## Crystals that contain germanium: basal-plane phonon-limited resistivity at 300 K, electron mean free path at 300 K, Drude plasma energy and product of resistivity and mean free path

Consider 10 crystals that contain germanium. For each of them, basal-plane phonon-limited resistivity at 300 K, electron mean free path at 300 K, Drude plasma energy and product of resistivity and mean free path were calculated with r2SCAN, using the unnamed plane-wave code, and the results are collected in the table.

| crystal | structure | basal-plane phonon-limited resistivity at 300 K (μΩ cm) | electron mean free path at 300 K (nm) | Drude plasma energy (eV) | resistivity × mean free path (×10⁻¹⁶ Ω m²) |
|---|---|---|---|---|---|
| SrCuAgGe2 | I-4m2 | 16.2 | 11.28 | 5.6 | 14.20 |
| WMoSiGe | P3m1 | 25.3 | 11.79 | 3.6 | 18.78 |
| SrNi2Ge2 | I4/mmm | 42.8 | 3.14 | 5.2 | 10.39 |
| V2GeC | R3m | 23.0 | 5.64 | 4.0 | 12.69 |
| BaIn2AuGe | I4mm | 17.2 | 10.44 | 4.3 | 22.33 |
| ZrTiGe | P4/nmm | 44.3 | 3.13 | 3.7 | 14.39 |
| Sc2GeSe | R-3m | 24.4 | 19.52 | 2.4 | 47.34 |
| SrZnCuGe2 | I-4m2 | 13.7 | 13.57 | 4.7 | 19.41 |
| Cu3Ge | I4/mmm | 6.7 | 13.24 | 7.3 | 9.28 |
| Ni2Pd2SiGe | P4mm | 10.7 | 26.53 | 3.6 | 26.19 |

Of all entries, Ni2Pd2SiGe shows the longest electron mean free path at 300 K (26.53 nm), while ZrTiGe shows the shortest (3.13 nm). As a rule, though not without exceptions, a higher basal-plane phonon-limited resistivity at 300 K goes with a shorter electron mean free path at 300 K in this table. Against the tendency, Sc2GeSe combines a higher basal-plane phonon-limited resistivity at 300 K than SrCuAgGe2 (24.4 μΩ cm against 16.2 μΩ cm) with an electron mean free path at 300 K that is longer (19.52 nm against 11.28 nm). Turning to WMoSiGe and V2GeC, we meet another exception. The basal-plane phonon-limited resistivity at 300 K is higher for WMoSiGe (25.3 μΩ cm) than for V2GeC (23.0 μΩ cm), yet the electron mean free path at 300 K of WMoSiGe is longer, at 11.79 nm compared with 5.64 nm for V2GeC. Not all of the crystals here need be makeable, and calculations of this kind cannot settle that. Some exist only on paper.